# Density and volume per atom computed for elemental crystals

The table lists the density and volume per atom of 7 elemental crystals, as calculated with r2SCAN in the unnamed code.

| crystal | density (g/cm³) | volume per atom (Å³) |
|---|---|---|
| Ge (bcc) | 6.43 | 18.76 |
| Ca (P6/mmm) | 1.53 | 43.60 |
| Re (fcc) | 20.96 | 14.76 |
| Sn (I4/mmm) | 7.26 | 27.14 |
| W (P3_121) | 19.15 | 15.94 |
| Rb (Pm-3m) | 1.45 | 98.25 |
| Cs (fcc) | 1.77 | 124.65 |

The volume per atom ranges from 14.76 Å³ for Re to 124.65 Å³ for Cs. Crystals with a larger volume per atom tend to have a lower density. An exception is Sn: its volume per atom is larger than that of Ge (27.14 Å³ against 18.76 Å³), yet its density is higher (7.26 g/cm³ against 6.43 g/cm³). A mean atomic mass of 118.7 u is found for Sn, compared with 72.6 u for Ge. This difference outweighs the larger volume per atom of Sn, and so Sn is the denser of the two.